### Exercise: comparing mean nearest-neighbour distance and density across crystals of two elements

Here are 8 crystals of two elements together with their mean nearest-neighbour distance and density. These values are calculated, not measured: the method is revPBE, and the program is Quantum ESPRESSO.

```
crystal            mean nearest-neighbour distance (Å)  density (g/cm³)
GaRu (CsCl type)                                 2.634            10.08
SnC (zinc blende)                                2.210             6.53
MgO (rock salt)                                  2.143             3.40
GeO2 (P3_221)                                    1.766             3.89
PdPt (P4/mmm)                                    2.805            16.03
MgAu (CsCl type)                                 2.885             9.94
CoSi (rock salt)                                 2.339             5.64
TlPb2 (P6/mmm)                                   3.366            10.38
```

If we sort by mean nearest-neighbour distance, TlPb2 comes out on top with 3.366 Å and GeO2 ends up last with 1.766 Å. There is a clear tendency here: where the mean nearest-neighbour distance is larger, the density is usually higher too. A departure from this is found for MgO and GeO2. Although the mean nearest-neighbour distance of MgO is larger (2.143 Å versus 1.766 Å), its density is lower (3.40 g/cm³ versus 3.89 g/cm³).